Calculated maximum shift of a host atom and outward shift of the neighbours for phosphorus vacancies

We calculated maximum shift of a host atom and outward shift of the neighbours for 10 phosphorus vacancies with PET-OMat-S, running UPET 0.3.1. The values follow.

| crystal | crystal structure | defect | max. shift of a host atom (Å) | mean outward shift of neighbours (Å) |
|---|---|---|---|---|
| Al2AsP | P-4m2 | P vacancy (site 1 of 2), cell of 23 atoms | 0.723 | -0.074 |
| Al3GaIn2P6 | Cm | P vacancy (site 4 of 4), cell of 35 atoms | 0.407 | -0.121 |
| RuP2 | Pnnm | P vacancy, cell of 23 atoms | 0.326 | 0.147 |
| Mg4P2Se | P4/mmm | P vacancy, cell of 27 atoms | 0.216 | 0.208 |
| Fe2P | P-62m | P vacancy (site 2 of 2), cell of 26 atoms | 0.212 | -0.110 |
| GaIn6P7 | R3m | P vacancy (site 1 of 7), cell of 41 atoms | 0.207 | -0.178 |
| Ga2AsP | C2 | P vacancy (site 1 of 3), cell of 35 atoms | 0.195 | -0.126 |
| Al5GaP6 | Cm | P vacancy (site 5 of 6), cell of 35 atoms | 0.128 | -0.100 |
| Cr2WP3 | P-6m2 | P vacancy (next to 6 Cr), cell of 23 atoms | 0.101 | 0.044 |
| TaNbP2 | Imm2 | P vacancy (next to 4 Nb and 2 Ta), cell of 35 atoms | 0.052 | 0.009 |

The table shows no clear tendency connecting maximum shift of a host atom with outward shift of the neighbours.